# Electron affinity, minimum direct gap and ionisation energy of sheets that contain tellurium, computed values

The electron affinity, minimum direct gap and ionisation energy of the 6 sheets that contain tellurium in the following table are calculated values, obtained with PBEsol as implemented in GPAW 26.7.0. Each structure entered these calculations after a prior relaxation with PBE+D3(BJ).

```
crystal,form,electron affinity (eV),minimum direct gap (eV),ionisation energy (eV)
InTe,3 layers,4.244,0.71,4.86
In2Te5,2 layers,4.146,1.01,4.99
BiSbTe3,single layer,4.334,1.01,5.11
BiSbTeSe2,2 layers,4.830,0.53,5.34
Bi2TeSe2,single layer,4.602,1.30,5.73
CdMoTeO6,single layer,4.929,3.10,7.97
```

The ionisation energy and the electron affinity tend to rise together: where the ionisation energy is higher, the electron affinity is mostly larger too. This is not without exceptions. In2Te5, whose ionisation energy of 4.99 eV is higher than that of InTe (4.86 eV), has an electron affinity of 4.146 eV, which is smaller than the 4.244 eV of InTe. Among the entries, CdMoTeO6 has the largest electron affinity at 4.929 eV, while In2Te5 has the smallest, at 4.146 eV.